# Calculated mean nearest-neighbour distance and surface energy for films that contain selenium

The table below lists mean nearest-neighbour distance and surface energy for 11 films that contain selenium, calculated with PET-MAD-S 1.6 in UPET.

| crystal | crystal structure | film | mean nearest-neighbour distance (Å) | surface energy (J/m²) |
|---|---|---|---|---|
| Sn2Pb3SeS4(11-20) | R3m | 8.5 Å | 2.683 | 0.19 |
| Sn2PbSe3(11-20) | P-3m1 | 8.5 Å | 2.779 | 0.21 |
| GeSnTeSe(11-20) | R3m | 4.2 Å | 2.684 | 0.21 |
| SnPb4SeS4(100) | I4mm | 8.5 Å | 2.735 | 0.22 |
| Pb5Te3Se2(11-20) | R-3m | 8.9 Å | 2.959 | 0.27 |
| CdSe(110) | zinc blende | 4.3 Å | 2.572 | 0.31 |
| Zn2Cd3TeSe4(010) | Cm | 8.6 Å | 2.512 | 0.35 |
| MgZn3SeS3(010) | Cm | 9.7 Å | 2.324 | 0.48 |
| Zn5Se2S3(11-20) | R3m | 5.7 Å | 2.308 | 0.50 |
| Mg3Zn3Se5S(010) | Cm | 6.2 Å | 2.416 | 0.51 |
| NaNbSeS(11-20) | P-6m2 | 3.4 Å | 2.582 | 0.97 |

Crystals with a larger mean nearest-neighbour distance tend to have a lower surface energy, though not in every case. Pb5Te3Se2(11-20) and Sn2Pb3SeS4(11-20) go against this tendency. Pb5Te3Se2(11-20) has the larger mean nearest-neighbour distance (2.959 Å against 2.683 Å), yet its surface energy is higher (0.27 J/m² against 0.19 J/m²).

NaNbSeS(11-20) and MgZn3SeS3(010) form another exception: NaNbSeS(11-20) has the larger mean nearest-neighbour distance (2.582 Å against 2.324 Å), yet its surface energy, 0.97 J/m², is higher than the 0.48 J/m² of MgZn3SeS3(010). The mean nearest-neighbour distance hardly separates CdSe(110) (2.572 Å) from NaNbSeS(11-20) (2.582 Å), while the surface energy does: 0.31 J/m² compared with 0.97 J/m². The mean surface energy is 0.21 J/m² for the 4 crystals that contain tin and 0.48 J/m² for the rest.